Values of surface energy and ionisation energy for 10 films with (010) faces that contain oxygen. They were calculated in VASP 6.6.1 with PBE.

\begin{tabular}{lrrrr}
\hline
crystal & crystal structure & film & surface energy (J/m²) & ionisation energy (eV) \\
\hline
NaCuO2(010) & C2/m & 4.2 Å & 1.939 & 4.77 \\
Mg3Zn2O5(010) & Immm & 6.4 Å & 0.766 & 5.16 \\
ZrTiPb2O6(010) & Amm2 & 12.0 Å & 0.619 & 5.29 \\
TiZnO3(010) & Pna2\_1 & 5.1 Å & 0.885 & 6.49 \\
LaBO3(010) & P2\_1/m & 5.1 Å & 0.924 & 6.50 \\
NbVO5(010) & Cm & 9.3 Å & 0.544 & 6.73 \\
ZrHfO4(010) & Cmmm & 10.4 Å & 1.051 & 6.89 \\
SnSiO4(010) & Cmmm & 16.3 Å & 1.091 & 7.13 \\
GeSnO4(010) & P2\_12\_12 & 10.2 Å & 1.067 & 7.45 \\
TiSiO4(010) & Cmmm & 12.7 Å & 0.842 & 7.63 \\
\hline
\end{tabular}

Surface energy ranges from 0.544 J/m² for NbVO5(010) to 1.939 J/m² for NaCuO2(010). Surface energy says little about ionisation energy in this set. No clear pattern shows.